## Computed elastic constant C13, maximum zone-centre phonon frequency without LO shift and elastic constant C12 across crystals that contain hafnium

Below are 13 crystals that contain hafnium with their elastic constant C13, maximum zone-centre phonon frequency without LO shift and elastic constant C12, as calculated using MACE with MACE-MPA-0.

| crystal | structure | C13 (GPa) | max. phonon at Γ, no LO shift (cm⁻¹) | C12 (GPa) |
|---|---|---|---|---|
| HfTiWC | R3m | 92.49 | 456.4 | 115.73 |
| HfCr2CN2 | I4/mmm | 109.82 | 522.2 | 133.11 |
| HfTiCrN3 | P3m1 | 166.30 | 481.2 | 167.82 |
| Hf5CrN6 | P4/mmm | 166.89 | 582.0 | 210.40 |
| Mg2HfSnO6 | R3 | 83.08 | 644.4 | 114.03 |
| Hf2TiCN2 | I4mm | 152.12 | 553.4 | 175.27 |
| MgHfO3 | R3m | 64.80 | 650.6 | 118.06 |
| HfTiC2 | P4/mmm | 94.39 | 608.5 | 146.96 |
| HfTaNi6 | P-6m2 | 134.21 | 226.5 | 152.36 |
| HfTi4Nb2N7 | R3m | 206.69 | 557.2 | 160.53 |
| ZrHfSi2O8 | I-4m2 | 140.30 | 959.5 | 68.65 |
| Zr2HfSiO8 | R-3m | 203.11 | 835.2 | 174.82 |
| HfVN2 | P4/mmm | 144.36 | 464.4 | 177.49 |

Where elastic constant C12 is higher, elastic constant C13 is usually higher too. Against the tendency, HfVN2 shows a higher elastic constant C12 than HfTi4Nb2N7 (177.49 GPa vs. 160.53 GPa), while its elastic constant C13 is lower (144.36 GPa vs. 206.69 GPa). Of all entries, Hf5CrN6 has the highest elastic constant C12 at 210.40 GPa, while ZrHfSi2O8 has the lowest at 68.65 GPa. Calculations of this kind do not show whether all of these crystals can be made, and some exist only on paper.